### Mean nearest-neighbour distance, Poisson's ratio and Young's modulus of crystals that contain zinc

Each row is one of 15 crystals that contain zinc. The columns give mean nearest-neighbour distance, Poisson's ratio and Young's modulus. Every value was calculated with PET-OMat-S, using UPET.

```
crystal,mean nearest-neighbour distance (Å),Poisson's ratio,Young's modulus (GPa)
ZnIn2Te3Se (Cm),2.6348,0.26,36.7
ZnAl2SnN4 (Pm),1.9352,0.26,222.7
Zn2TeSe (P3m1),2.5391,0.29,58.5
ZnGaCuS3 (Cm),2.3038,0.29,89.0
Zn5HgS6 (P3m1),2.3719,0.30,79.4
Zn2CdTe3 (Cm),2.7081,0.30,47.1
Zn2CdHgTe4 (Cm),2.7319,0.31,42.3
ZnCdW2Se8 (P2),2.5029,0.32,50.3
MnZn3Te3Se (Amm2),2.5929,0.32,47.1
Zn3Hg2S5 (R3m),2.4138,0.32,62.4
Zr2VZn3 (R-3m),2.7406,0.32,102.0
ZnInAgTe3 (Cm),2.7183,0.33,38.3
ZnCd5Se3S3 (P3m1),2.5570,0.35,44.7
ZnCdBi4 (F222),2.8941,0.37,21.0
LaZn3SiPb (P6_3/mmc),2.9122,0.41,31.0
```

The trend is negative. A higher Young's modulus usually comes with a smaller mean nearest-neighbour distance. Compare Zr2VZn3 with ZnCd5Se3S3. The Young's modulus of Zr2VZn3 is higher, at 102.0 GPa against 44.7 GPa. The mean nearest-neighbour distance of Zr2VZn3 is larger, at 2.7406 Å against 2.5570 Å. This breaks the trend. The largest mean nearest-neighbour distance belongs to LaZn3SiPb, at 2.9122 Å. The smallest belongs to ZnAl2SnN4, at 1.9352 Å.